Here are the mean nearest-neighbour distance and density I calculated for 8 crystals that contain aluminium, using SevenNet-l3i5 as implemented in SevenNet. The mean atomic mass follows from the formula of each crystal and is not one of the calculated results.

```
crystal             mean nearest-neighbour distance (Å)  mean atomic mass (u)  density (g/cm³)
LaYAl6 (P-6m2)                                     2.87                 48.71              3.8
AlIn3P4 (P-43m)                                    2.47                 61.92              4.1
AlGaIn4N6 (Cm)                                     2.04                 53.34              6.2
AlGa2In3N6 (Cm)                                    2.02                 49.58              6.0
ZrAl2PbO6 (I-42m)                                  2.02                 44.84              7.0
MgHfAl2O6 (Imm2)                                   1.92                 35.28              6.0
Li2AlGaO4 (C222_1)                                 1.84                 21.82              3.2
AlIn2BN4 (Pm)                                      1.82                 40.43              5.7
```

The mean atomic mass follows the mean nearest-neighbour distance fairly well, in the sense that crystals whose mean nearest-neighbour distance is larger mostly have a higher mean atomic mass too. An example that does not follow the pattern is LaYAl6, whose mean nearest-neighbour distance of 2.87 Å exceeds the 2.04 Å of AlGaIn4N6, while the mean atomic mass of LaYAl6 (48.71 u) is lower than that of AlGaIn4N6 (53.34 u). With a mean nearest-neighbour distance of 1.84 Å, Li2AlGaO4 is almost level with AlIn2BN4 at 1.82 Å, but the mean atomic mass is 21.82 u for Li2AlGaO4 and 40.43 u for AlIn2BN4.